### How crystals of space group P-4m2 differ in density of states near the Fermi level and degree of spin polarisation near the Fermi level

None of the values below were measured. The density of states near the Fermi level and degree of spin polarisation near the Fermi level of these 7 crystals of space group P-4m2 were calculated with LDA (VWN) in FLEUR. The structures themselves come from an earlier relaxation with PBEsol. Mean atomic mass comes straight from the formula rather than from the calculations.

| crystal | DOS within 0.2 eV of the Fermi level (states/eV per atom) | mean atomic mass (u) | degree of spin polarisation (%) |
|---|---|---|---|
| MnCo2Ni4Pd | 1.48 | 64.2 | 29 |
| FeCo2Ni4Pd | 1.14 | 64.4 | 67 |
| FeCo2Ni4Pt | 1.11 | 75.4 | 57 |
| Fe2Ni3Pt3 | 0.96 | 109.1 | 55 |
| Mn2Co3Au3 | 0.88 | 109.7 | 43 |
| Mn2Au3Rh3 | 1.04 | 126.2 | 39 |
| Mn2Au3Ir3 | 0.87 | 159.7 | 44 |

No clear pattern links mean atomic mass and degree of spin polarisation near the Fermi level among these crystals. FeCo2Ni4Pd tops the list for degree of spin polarisation near the Fermi level with 67 %, while MnCo2Ni4Pd comes last with 29 %. Take MnCo2Ni4Pd and FeCo2Ni4Pd. Their mean atomic masses almost coincide at 64.2 u and 64.4 u, but their degrees of spin polarisation near the Fermi level, 29 % and 67 %, are clearly apart.